## Maximum zone-centre phonon frequency without LO shift and elastic constant C13 for a set of crystals of four elements

Calculated maximum zone-centre phonon frequency without LO shift and elastic constant C13 are tabulated for 13 crystals of four elements. Calculations were done with PBEsol in the unnamed code.

```
crystal	structure	max. phonon at Γ, no LO shift (cm⁻¹)	C13 (GPa)
VMo2SiC4	P3m1	816.95	165.3
GaInCu2O4	P-3m1	722.80	112.0
BeCdSi2As4	I-4	478.00	54.5
YSc2AlN4	I4/mmm	538.60	123.9
GaInSbAs	R3m	239.70	28.2
TaVWC2	R3m	689.01	230.6
NbRuCN	R3m	752.88	166.2
MgCd2HgSe4	I-42m	278.71	44.9
AgAuPd2Sn2	P-3m1	171.53	90.4
Zr3Mo3C2N4	P-3m1	612.45	188.3
Mg2ZnCd2Te5	R3m	276.26	27.3
HfTi2N2O	I4mm	651.05	117.7
Zr2HfTiN4	P4/mmm	551.88	106.6
```

The highest elastic constant C13 is found for TaVWC2 (230.6 GPa), the lowest for Mg2ZnCd2Te5 (27.3 GPa). A tendency is seen: as the elastic constant C13 rises, the maximum zone-centre phonon frequency without LO shift mostly rises with it. The trend is not followed by TaVWC2 and VMo2SiC4. The elastic constant C13 of TaVWC2 is higher (230.6 GPa, against 165.3 GPa for VMo2SiC4), while the maximum zone-centre phonon frequency without LO shift of TaVWC2, at 689.01 cm⁻¹, is lower than the 816.95 cm⁻¹ of VMo2SiC4. Averaged over the 4 crystals that contain carbon, the elastic constant C13 is 187.6 GPa. Over the remaining crystals it is 78.4 GPa.